For 9 crystals that contain aluminium I calculated the Young's modulus, Debye temperature, mean nearest-neighbour distance and density with GFN1-xTB, running the calculations in tblite. The table lists the results.

```
crystal           Young's modulus (GPa)  elastic Debye temperature (K)  mean nearest-neighbour distance (Å)  density (g/cm³)
Al2AsP (Pm)                       85.88                         391.91                                 2.39              3.1
Al5GaAs5P (Cm)                    78.00                         331.44                                 2.41              3.9
Al5InP6 (Pmm2)                    83.02                         405.98                                 2.41              2.7
Al3In2AsP4 (R3m)                  70.93                         317.46                                 2.42              3.6
Al2Ga4As5P (P1)                   80.22                         309.76                                 2.42              4.5
GaAl3As4 (Pmm2)                   74.06                         307.16                                 2.42              4.2
GaAl3As4 (P3m1)                   74.84                         308.89                                 2.43              4.2
AlGa2As3 (Pm)                     69.28                         278.57                                 2.45              4.7
AlIn5P6 (P3m1)                    68.22                         281.09                                 2.53              4.2
```

The Debye temperature ranges from 278.57 K for AlGa2As3 up to 405.98 K for Al5InP6. As a rule, the mean nearest-neighbour distance is smaller where the Debye temperature is higher, though not in every case. Against this tendency, the mean nearest-neighbour distance of Al5InP6 (2.41 Å) is larger than that of Al2AsP (2.39 Å), although Al5InP6 has a higher Debye temperature (405.98 K against 391.91 K).